We calculated the layer spacing and mean nearest-neighbour distance of 17 sheets that contain titanium with PET-OMat-S+D3(BJ), using UPET 0.3.1, and the results are collected in the table.

| crystal | form | layer spacing (Å) | mean nearest-neighbour distance (Å) |
|---|---|---|---|
| Ti2BrN2Cl | 3 layers | 9.196 | 2.2267 |
| ZrTiS6 | 2 layers | 8.696 | 2.2932 |
| TiBrN | 2 layers | 8.251 | 2.2029 |
| Ti4BrN4Cl3 | 2 layers | 7.898 | 2.1623 |
| Zr3TiSe8 | 2 layers | 7.624 | 2.5592 |
| TiSe2 | turned 180°, Se over Se | 6.697 | 2.5650 |
| TiZnSb2 | 3 layers | 6.691 | 2.6461 |
| TiGeTe6 | 2 layers | 6.659 | 2.7897 |
| TiPbI3Cl3 | 2 layers | 6.197 | 2.5949 |
| TiPBr | 3 layers | 5.933 | 2.4891 |
| TiSn3SeS7 | 2 layers | 5.798 | 2.5121 |
| TiPtSnSe6 | 2 layers | 5.784 | 2.5542 |
| TiSn2S6 | 2 layers | 5.733 | 2.5014 |
| Hf2TiSnS8 | 2 layers | 5.723 | 2.4927 |
| Hf2TiS6 | 2 layers | 5.711 | 2.4748 |
| Hf3TiS8 | 2 layers | 5.710 | 2.4901 |
| HfTiS4 | 2 layers | 5.665 | 2.4468 |

The largest layer spacing in the table belongs to Ti2BrN2Cl, at 9.196 Å, and the smallest to HfTiS4, at 5.665 Å. We see no systematic link between the mean nearest-neighbour distance and the layer spacing among these crystals. The 3 crystals that contain nitrogen have a mean layer spacing of 8.448 Å, the others one of 6.330 Å.